For each of 17 crystals that contain lutetium the table gives maximum atomic spin moment and formation energy from PBE calculations run in VASP.

| crystal | structure | max. spin moment of an atom (μB) | formation energy (eV/atom) |
|---|---|---|---|
| LuZn2Ni4Cu5 | P4/mbm | 0.00 | -0.18 |
| Lu4Co7Sn6 | Im-3m | 0.00 | -0.33 |
| Lu2Ni3B2C4 | Cmmm | 0.00 | -0.20 |
| Lu5V2C7 | Cmmm | 0.00 | -0.41 |
| Lu2NiRh2Ge5 | Ibam | 0.00 | -0.66 |
| LuCd3Ni | Pm-3m | 0.00 | -0.16 |
| LuCr5Al7 | Imm2 | 0.01 | -0.18 |
| Lu2CoC4 | Ibam | 0.38 | -0.30 |
| Lu2InCo2 | P4/mbm | 0.54 | -0.32 |
| Lu5Fe2C7 | Cmmm | 0.97 | -0.31 |
| Lu6InFe2 | Immm | 1.35 | -0.20 |
| Lu2Mn3Co4C3 | P6/mmm | 1.77 | -0.11 |
| Lu4Mn5Fe3 | P6_3/mmc | 1.83 | -0.06 |
| LaLuMg2Fe2 | Pnma | 2.03 | 0.15 |
| LuSc3Mn4Si4 | Pm | 2.64 | -0.59 |
| LuCr4Cd8 | I4/mmm | 3.48 | 0.23 |
| LuAl2FeO6 | R32 | 3.95 | -2.61 |

The formation energy is highest for LuCr4Cd8 (0.23 eV/atom) and lowest for LuAl2FeO6 (-2.61 eV/atom). A plot of maximum atomic spin moment against formation energy for these crystals would show scatter rather than a trend.